For 7 crystals of space group Pnnm that contain sulfur, the band gap, lattice parameter c and volume per atom were calculated with r2SCAN using the unnamed plane-wave code. The results are tabulated below. No calculation was needed for the mean atomic mass, which followed from the formula.

| crystal | mean atomic mass (u) | band gap (eV) | c (Å) | volume per atom (Å³) |
|---|---|---|---|---|
| GaS | 50.9 | 2.1 | 3.653 | 22.84 |
| AlS | 29.5 | 2.1 | 3.628 | 23.18 |
| InS | 73.4 | 1.8 | 3.963 | 24.85 |
| FeS2 | 40.0 | 1.3 | 3.379 | 13.48 |
| Bi2SO2 | 96.4 | 1.2 | 3.849 | 18.06 |
| RuS2 | 55.1 | 1.0 | 3.579 | 15.37 |
| MgNb2S4 | 48.3 | 0.6 | 3.386 | 18.10 |

InS had the largest lattice parameter c, at 3.963 Å, and FeS2 the smallest, at 3.379 Å. Where the lattice parameter c was larger, the mean atomic mass was usually higher too. An exception appeared between AlS and MgNb2S4. The lattice parameter c was 3.628 Å for AlS and 3.386 Å for MgNb2S4, but the mean atomic mass was 29.5 u and 48.3 u, so the mean atomic mass of AlS was lower.